Values of electron affinity and band gap for films that contain silicon

We calculated electron affinity and band gap for 16 films that contain silicon. The method was r2SCAN and the program was VASP 6.6.1. The results are collected in the table below. A different method, PBE, was used to relax the structures first.

<table>
<tr><th>crystal</th><th>crystal structure</th><th>film</th><th>electron affinity (eV)</th><th>band gap (eV)</th></tr>
<tr><td>WSiC2(11-20)</td><td>R3m</td><td>6.2 Å</td><td>4.6</td><td>0.16</td></tr>
<tr><td>TiNiSi(110)</td><td>half-Heusler</td><td>7.9 Å</td><td>4.0</td><td>0.22</td></tr>
<tr><td>Si3GeC2(100)</td><td>Imm2</td><td>8.1 Å</td><td>5.0</td><td>0.41</td></tr>
<tr><td>Si3SO5(100)</td><td>–</td><td>13 Å, S at the surface</td><td>3.6</td><td>0.95</td></tr>
<tr><td>CdSiAs2(110)</td><td>I-42d</td><td>8.5 Å</td><td>4.3</td><td>1.01</td></tr>
<tr><td>SiGe5(100)</td><td>Imm2</td><td>8.1 Å, H-capped</td><td>3.4</td><td>1.33</td></tr>
<tr><td>Si3Sn(11-20)</td><td>P3m1</td><td>10.1 Å, H-capped</td><td>3.4</td><td>1.35</td></tr>
<tr><td>SiSn(100)</td><td>Pmm2</td><td>6.4 Å, H-capped</td><td>3.3</td><td>1.59</td></tr>
<tr><td>Si5Te2S8(110)</td><td>–</td><td>10 Å, Te at the surface</td><td>4.2</td><td>1.88</td></tr>
<tr><td>Si3Ge(001)</td><td>C2/m</td><td>6.7 Å, H-capped</td><td>3.4</td><td>1.90</td></tr>
<tr><td>SiC(110)</td><td>zinc blende</td><td>12.4 Å, H-capped</td><td>3.1</td><td>2.19</td></tr>
<tr><td>SiGeO4(001)</td><td>P2/c</td><td>7.0 Å</td><td>4.3</td><td>3.33</td></tr>
<tr><td>Si4SO7(110)</td><td>–</td><td>12 Å, S at the surface</td><td>3.9</td><td>3.56</td></tr>
<tr><td>HfSiO4(110)</td><td>I4_1/amd</td><td>9.4 Å</td><td>3.3</td><td>4.92</td></tr>
<tr><td>K2SiHF5(110)</td><td>–</td><td>12 Å, H at the surface</td><td>0.5</td><td>5.65</td></tr>
<tr><td>K2SiF6(110)</td><td>Fm-3m</td><td>5.8 Å</td><td>0.9</td><td>7.80</td></tr>
</table>

For most crystals here, the electron affinity and the band gap change in opposite directions. A larger electron affinity usually comes with a smaller band gap. The tendency does not hold everywhere. Take SiGeO4(001) and SiGe5(100). The electron affinity of SiGeO4(001) is 4.3 eV and that of SiGe5(100) is 3.4 eV, so SiGeO4(001) has the larger electron affinity. Even so, the band gap of SiGeO4(001) is larger than that of SiGe5(100), 3.33 eV compared with 1.33 eV. Of all the crystals here, Si3GeC2(100) has the largest electron affinity, with 5.0 eV. The smallest electron affinity is found for K2SiHF5(110), with 0.5 eV.